## Change in volume per atom and distance to the site's neighbours for a set of point defects in crystals that contain sulfur

We calculated the change in volume per atom and distance to the site's neighbours of 10 point defects in crystals that contain sulfur with PBEsol, using VASP, and collected the results in the table below.

| crystal | crystal structure | defect | change in volume (%) | mean distance to neighbours (Å) |
|---|---|---|---|---|
| Zn2Cd2SeS3 | Cm | Al-doped, cell of 32 atoms | -0.431 | 2.30 |
| Cd3Se2S | P3m1 | 8.33% Sb | 0.986 | 2.73 |
| Cd3Hg3SeS5 | P3m1 | 20% Bi | 5.680 | 2.90 |
| ZnAg2SnS4 | I-4 | Ge-doped, cell of 32 atoms | -1.603 | 2.25 |
| AgGaS2 | I-42d | 12.5% Cd | 2.005 | 2.55 |
| SiPbS3 | R3c | 12.5% Bi | 0.590 | 2.57 |
| Zn3CdHgS5 | R3m | 16.7% Ga | 2.063 | 2.39 |
| Rh3Bi2S2 | C2/m | 25% Sn | -1.314 | 2.81 |
| In2SeS | Pmn2_1 | 12.5% N | -2.982 | 2.13 |
| Cd2SeS | P3m1 | 11.1% I | 2.438 | 2.98 |

There is a tendency for a larger distance to the site's neighbours to come with a larger change in volume per atom, with some exceptions. For Rh3Bi2S2 with 25% Sn against Zn3CdHgS5 with 16.7% Ga it works the other way: the larger distance to the site's neighbours belongs to Rh3Bi2S2 with 25% Sn (2.81 Å against 2.39 Å), but the change in volume per atom of Rh3Bi2S2 with 25% Sn is smaller (-1.314 % against 2.063 %). For the distance to the site's neighbours, the range runs from 2.13 Å for In2SeS with 12.5% N up to 2.98 Å for Cd2SeS with 11.1% I.